Point defects in crystals that contain tantalum: distance to the site's neighbours, density of states near the Fermi level and change in volume per atom

The table lists the distance to the site's neighbours, density of states near the Fermi level and change in volume per atom of 18 point defects in crystals that contain tantalum. The values were calculated with r2SCAN in the unnamed plane-wave code.

```
crystal	crystal structure	defect	mean distance to neighbours (Å)	DOS within 0.4 eV of the Fermi level (states/eV per atom)	change in volume (%)
TaCr2	cubic Laves	Mo-doped, cell of 24 atoms	2.505	0.959	1.551
TaAl3	I4/mmm	As-doped, cell of 36 atoms	2.839	0.238	0.172
TaCo3	Cu3Au type	W-doped, cell of 32 atoms	2.516	0.783	-0.464
TiTaSi4	F222	Ga-doped, cell of 36 atoms	2.845	0.250	0.518
Ti3TaSi4	Pmmm	Nb-doped, cell of 32 atoms	2.783	0.547	0.046
TaAgS3	Cmcm	Mo-doped, cell of 30 atoms	2.542	0.118	-0.840
Ti2Ta2VC5	R-3m	16.7% Pb	2.336	0.334	2.734
TaVC2	P4/mmm	W-doped, cell of 32 atoms	2.151	0.499	-0.578
ZrTa4C5	C2/m	Ti-doped, cell of 30 atoms	2.232	0.274	-0.438
TaGe2	P6_222	Ga-doped, cell of 27 atoms	2.784	0.299	-0.141
Ta2W2Si7Ge	Cm	3.57% As	2.692	0.221	0.457
BaSrTa2O6	P4/mmm	N-doped, cell of 40 atoms	1.952	0.227	0.107
TiTa2Si2	P4/mbm	Ge-doped, cell of 30 atoms	2.629	0.318	0.478
TiTaSi2	P-6m2	Nb-doped, cell of 36 atoms	2.814	0.459	0.093
TaMoN2	P-3m1	Sn-doped, cell of 32 atoms	2.369	0.382	2.282
TaIrO4	Pmn2_1	Ti-doped, cell of 24 atoms	2.016	0.305	-1.371
TaMoC2	P-6m2	11.1% Nb	2.275	0.481	0.071
TaNb6C7	R-3m	5.56% Bi	2.364	0.324	2.081
```

The change in volume per atom does not follow the distance to the site's neighbours in any clear way here. Mo-doped TaCr2 and W-doped TaCo3 have nearly the same distance to the site's neighbours, 2.505 Å and 2.516 Å. Their change in volume per atom differs clearly, at 1.551 % and −0.464 %.